**Calculated mean nearest-neighbour distance and density of crystals that contain nickel**

We calculated the mean nearest-neighbour distance and density of 9 crystals that contain nickel. The method was MACE-MPA-0. The calculations ran in MACE 0.3.16. The column with the mean atomic mass needs no calculation. The formula determines it.

| crystal | structure | mean atomic mass (u) | mean nearest-neighbour distance (Å) | density (g/cm³) |
|---|---|---|---|---|
| FeNiPdPt | Pmmm | 104.01 | 2.66 | 12.6 |
| CoNiIrMo | Pmmm | 101.45 | 2.61 | 13.1 |
| YNiSb | half-Heusler | 89.79 | 2.76 | 6.9 |
| NiPdSiGe | Pm | 66.46 | 2.38 | 7.8 |
| Fe3Ni8Rh | C2/m | 61.67 | 2.51 | 8.9 |
| Al2NiCu2Ag | P4mm | 57.94 | 2.55 | 7.2 |
| Fe2Ni | I4/mmm | 56.79 | 2.49 | 8.1 |
| Al2Ni | P-3m1 | 37.55 | 2.46 | 4.5 |
| Fe5NiO8 | R-3m | 33.28 | 1.99 | 4.9 |

As a rule, a higher density goes with a higher mean atomic mass in this table. The tendency does not hold for Fe2Ni and YNiSb. The density of Fe2Ni is 8.1 g/cm³, that of YNiSb is 6.9 g/cm³. The mean atomic mass of Fe2Ni is 56.79 u, that of YNiSb is 89.79 u, so it is lower for Fe2Ni. The atoms of YNiSb are heavier than those of Fe2Ni. Yet YNiSb has the lower density. The reason is the volume per atom: 21.6 Å³ for YNiSb, 11.6 Å³ for Fe2Ni. The extra volume more than makes up for the heavier atoms.